**Density, mean nearest-neighbour distance and shear modulus of crystals of space group C2**

For 10 crystals of space group C2 the calculated density, mean nearest-neighbour distance and shear modulus are given below. The calculations used SevenNet-0 and were run in SevenNet.

| crystal | density (g/cm³) | mean nearest-neighbour distance (Å) | shear modulus (GPa) |
|---|---|---|---|
| Li2Ga2TeSe3 | 4.19 | 2.5025 | 11.83 |
| Li2Ga2TeS3 | 3.46 | 2.3852 | 14.75 |
| Li2Ga2TeO3 | 3.80 | 1.9781 | 15.95 |
| Ge2SnO6 | 4.26 | 1.7859 | 16.56 |
| SiGe2SnO8 | 3.54 | 1.7247 | 20.15 |
| HfTaSi2Ge2 | 9.56 | 2.6636 | 53.66 |
| LuYSi2O7 | 5.00 | 1.7511 | 59.73 |
| Hf3Si3N8 | 7.36 | 1.8071 | 69.74 |
| HfSi3Ge2N8 | 5.53 | 1.7772 | 76.58 |
| ZrHfN2 | 10.30 | 2.2611 | 96.19 |

The shear modulus is highest for ZrHfN2, with 96.19 GPa, and lowest for Li2Ga2TeSe3, with 11.83 GPa. Broadly, a higher density comes with a higher shear modulus in this table, although the pattern is not strict. The tendency does not hold for Li2Ga2TeSe3 and SiGe2SnO8. Although Li2Ga2TeSe3 has the higher density, 4.19 g/cm³ compared with 3.54 g/cm³, its shear modulus of 11.83 GPa is lower than the 20.15 GPa of SiGe2SnO8. Taking the 3 crystals that contain nitrogen separately, their mean shear modulus comes to 80.84 GPa, while the others average 27.52 GPa.